### Values of distance to the site's neighbours, change in volume per atom and substitution energy in carbon-doped crystals that contain nitrogen

The table covers 13 carbon-doped crystals that contain nitrogen. Their distance to the site's neighbours, change in volume per atom and substitution energy were obtained from calculations with MACE-MPA-0 in MACE 0.3.16.

| crystal | crystal structure | defect | mean distance to neighbours (Å) | change in volume (%) | substitution energy (eV) |
|---|---|---|---|---|---|
| InN | rock salt | C-doped, cell of 32 atoms | 2.3381 | 0.16 | 2.30 |
| Hf5N4 | R-3m | C-doped, cell of 36 atoms | 2.2543 | 0.22 | 1.07 |
| ZrHf3N4 | Pm-3m | C-doped, cell of 32 atoms | 2.2521 | 0.25 | 1.04 |
| ZrN | rock salt | C-doped, cell of 32 atoms | 2.2851 | 0.27 | 1.22 |
| AlIn5N6 | P3m1 | C-doped, cell of 36 atoms | 2.1609 | 0.27 | 1.79 |
| Hf3TiN4 | Pm-3m | C-doped, cell of 32 atoms | 2.2012 | 0.31 | 1.28 |
| Zr2NbN3 | P-3m1 | C-doped, cell of 24 atoms | 2.2865 | 0.35 | 1.28 |
| HfN | NiAs type | C-doped, cell of 48 atoms | 2.2649 | 0.37 | 1.50 |
| Hf3Ge3N8 | R3 | C-doped, cell of 28 atoms | 1.9606 | 0.41 | 1.54 |
| AlGa3In2N6 | P3m1 | C-doped, cell of 36 atoms | 1.9990 | 0.51 | 2.91 |
| Ge3N4 | I-43d | C-doped, cell of 28 atoms | 1.9084 | 0.58 | 2.12 |
| Ti2N | P4_2/mnm | C-doped, cell of 24 atoms | 2.0980 | 0.73 | 1.92 |
| Si2GeN4 | Imma | C-doped, cell of 28 atoms | 1.8972 | 0.99 | 2.62 |

A larger distance to the site's neighbours mostly goes with a smaller change in volume per atom. The trend does not hold for C-doped Zr2NbN3 compared with C-doped ZrHf3N4. With a distance to the site's neighbours of 2.2865 Å against 2.2521 Å, C-doped Zr2NbN3 still has the larger change in volume per atom, 0.35 % against 0.25 %. Of all entries, the change in volume per atom is largest for C-doped Si2GeN4, at 0.99 %, and smallest for C-doped InN, at 0.16 %. Charge state: neutral. Reservoir for exchanged atoms: the pure elements.